## Density of states near the Fermi level and maximum atomic spin moment in crystals that contain manganese

I ran LDA calculations in Quantum ESPRESSO on 12 crystals that contain manganese to get their density of states near the Fermi level and maximum atomic spin moment. The table gives the results. The crystal structures were relaxed beforehand with PBEsol, not with the method used here. Keep in mind that calculations of this kind do not establish that the crystals can be made. Some exist only on paper.

```
crystal	structure	DOS within 0.2 eV of the Fermi level (states/eV per atom)	max. spin moment of an atom (μB)
MnNi2Pt3Ru2	Cmmm	1.51	2.401
MnFe3	R-3m	1.25	2.031
MnFePd6	P4/mmm	0.77	3.752
MnNi2Pd2Pt3	Cmmm	1.41	3.286
Mn3Pd3AsP2	P-6	0.82	3.014
ScMnO3	P6_3/mmc	0.14	2.895
La2MnFeSi2	P-4m2	1.16	1.175
MnSi	P2_13	0.90	0.679
MnFeNi6	P4/mmm	0.81	3.007
MnCoNi6	Pmm2	1.23	2.750
Mn2Zn2N	Cmmm	0.87	1.294
MnCoNi6	P4/mmm	1.22	3.017
```

The highest density of states near the Fermi level here belongs to MnNi2Pt3Ru2, at 1.51 states/eV per atom. At the other end is ScMnO3, with 0.14 states/eV per atom. I see no clear relation between the density of states near the Fermi level and the maximum atomic spin moment in this table. The 5 crystals that contain nickel have a mean density of states near the Fermi level of 1.24 states/eV per atom, the others one of 0.84 states/eV per atom.